Results for films with (001) faces that contain oxygen: band gap and electron affinity

Listed below are the band gap and electron affinity of 9 films with (001) faces that contain oxygen. All values were calculated at the LDA level, with SIESTA used throughout. The calculations were based on structures relaxed in advance with PBEsol.

| crystal | crystal structure | film | band gap (eV) | electron affinity (eV) |
|---|---|---|---|---|
| Ba2ZnO3(001) | C2/c | 12.4 Å | 2.5 | 1.308 |
| SrNiO2(001) | Cmcm | 7.4 Å | 0.1 | 3.078 |
| MgZnO2(001) | I4_1/amd | 4.3 Å | 1.5 | 3.425 |
| MgSiO3(001) | C2/m | 11.0 Å | 2.6 | 3.713 |
| TaInO4(001) | P2/c | 10.3 Å | 2.6 | 4.274 |
| SiO2(001) | P4_12_12 | 7.0 Å | 3.6 | 4.811 |
| Ag2CO3(001) | P2_1/m | 9.8 Å | 1.1 | 5.218 |
| Al2Ga2GeO8(001) | C2/m | 7.6 Å | 1.2 | 5.825 |
| CrO2(001) | P4_2/mnm | 5.8 Å | 0.5 | 5.883 |

No systematic dependence of the band gap on the electron affinity can be discerned from these data. Of all entries, CrO2(001) has the largest electron affinity and Ba2ZnO3(001) the smallest, with 5.883 eV and 1.308 eV respectively.